### Surface energy and mean nearest-neighbour distance: calculated values for films that contain nitrogen

The table lists the surface energy and mean nearest-neighbour distance of 18 films that contain nitrogen, calculated with PET-MAD-S 1.6 in UPET 0.3.1.

```
crystal,crystal structure,film,surface energy (J/m²),mean nearest-neighbour distance (Å)
NbVN2(11-20),P3m1,4.7 Å,1.62,1.911
TaNb2N3(10-10),R32,7.4 Å,3.38,2.138
Zr3CN2(001),I4/mmm,20.8 Å,1.29,2.278
GaInN2(11-20),P3m1,8.4 Å,1.41,1.956
HgSnPN(11-20),P3m1,7.9 Å,0.50,2.160
HfAlN2F(11-20),P-6m2,11.6 Å,1.45,1.857
Ti2N(100),rutile,5.0 Å,2.83,2.010
AlIn3N4(11-20),P3m1,3.4 Å,1.23,1.946
Ga3AlN4(010),Cm,4.8 Å,2.11,1.849
Ti4VN5(001),Immm,22.2 Å,2.96,2.069
AlB2N3(11-20),P3m1,5.5 Å,0.51,1.492
ScN(001),rock salt,4.5 Å,1.40,2.123
In2AsN(11-20),P3m1,7.7 Å,0.31,2.231
MgGeN2(11-20),R3m,8.0 Å,1.36,1.852
VMoN2(10-10),P-3m1,4.8 Å,2.11,2.006
InAlN2(010),Pna2_1,6.6 Å,1.88,1.891
RuMoN2(100),Pnnm,9.9 Å,1.05,2.013
NbN(10-10),NiAs type,5.2 Å,2.23,2.118
```

The surface energy is highest for TaNb2N3(10-10) (3.38 J/m²) and lowest for In2AsN(11-20) (0.31 J/m²). Here the surface energy and the mean nearest-neighbour distance do not vary together in any recognizable way. Averaged over the 3 crystals that contain niobium, the surface energy is 2.41 J/m², compared with 1.49 J/m² for the rest.